## Table of minimum direct gaps for crystals that contain nitrogen

In this round I calculated minimum direct gaps for 15 crystals that contain nitrogen using GPAW with revPBE, and I list the values here. Before these calculations, the structures had been relaxed with PBEsol. I list the mean atomic mass for reference. It comes from the chemical formula, not from the calculations.

| crystal | structure | mean atomic mass (u) | minimum direct gap (eV) |
|---|---|---|---|
| AlGaIn6N8 | P3m1 | 56.1 | 0.410 |
| ScIn3N4 | Pm | 55.7 | 0.806 |
| GaInN2 | R-3m | 53.1 | 0.807 |
| YScInN3 | Imm2 | 48.5 | 1.591 |
| Ca2TaGaN4 | P4mm | 48.4 | 1.327 |
| YSc2InN4 | P2/m | 43.7 | 0.844 |
| YScGaN3 | Imm2 | 40.9 | 1.690 |
| ScInBN3 | Cm | 35.4 | 1.866 |
| ScAl2InN4 | Pm | 33.7 | 2.397 |
| Sc2GaN3 | Immm | 33.6 | 1.789 |
| Si3Ge3N8 | C2 | 29.6 | 3.130 |
| Si3N4 | P6_3/m | 20.0 | 4.579 |
| Si3N4 | Fd-3m | 20.0 | 3.473 |
| Li3AgH8N4 | I-4 | 12.0 | 2.308 |
| Li3N | P6/mmm | 8.7 | 1.306 |

Of the crystals in the table, Si3N4 (P6_3/m) has the largest minimum direct gap (4.579 eV) and AlGaIn6N8 the smallest minimum direct gap (0.410 eV). On the whole, a smaller minimum direct gap is mostly found in the crystals whose mean atomic mass is higher. The trend does not hold for ScAl2InN4 and Li3N. Although the mean atomic mass of ScAl2InN4 is higher (33.7 u compared with 8.7 u), its minimum direct gap of 2.397 eV is larger than the 1.306 eV of Li3N. The 3 crystals that contain silicon have a mean minimum direct gap of 3.727 eV, while the others average 1.428 eV.